The table lists the elastic constant C11, shear modulus and longitudinal speed of sound of 16 crystals of space group P4/mmm, calculated with MACE-MPA-0 in MACE 0.3.16.

```
crystal	C11 (GPa)	shear modulus (GPa)	longitudinal speed of sound (km/s)
ZrNbN2	406.0	94.56	7.43
CaTiAl2O6	347.8	114.83	9.19
Co7Pd6Pt	325.8	91.23	5.28
SrHf2PbO6	324.8	90.26	5.76
LuAl2BiO6	312.3	115.99	6.37
LaHf2AgO6	309.5	75.83	5.80
Fe2PdRh	275.3	66.10	5.09
CdFeCo2	229.4	68.35	5.18
Ti2AlGa	220.7	71.10	6.62
ZrNiSi2	200.3	60.02	6.36
SrZnO2	180.5	58.07	5.85
Ti2NiRh	172.9	32.01	5.12
Mg2Co2N	161.9	44.59	6.01
HfZn5Ni	153.9	45.28	4.34
YPbPS	111.5	34.38	4.35
MgTiPd2	94.6	26.97	4.07
```

A higher shear modulus mostly goes with a higher elastic constant C11 in this table. One case against the trend: for LuAl2BiO6 the shear modulus is 115.99 GPa and the elastic constant C11 is 312.3 GPa, for ZrNbN2 the shear modulus is 94.56 GPa and the elastic constant C11 is 406.0 GPa. The higher shear modulus here comes with the lower elastic constant C11. Of the listed crystals, 5 contain oxygen. Their mean elastic constant C11 is 295.0 GPa, against 213.8 GPa for the remainder. The highest elastic constant C11 belongs to ZrNbN2, at 406.0 GPa. The lowest elastic constant C11 belongs to MgTiPd2, at 94.6 GPa.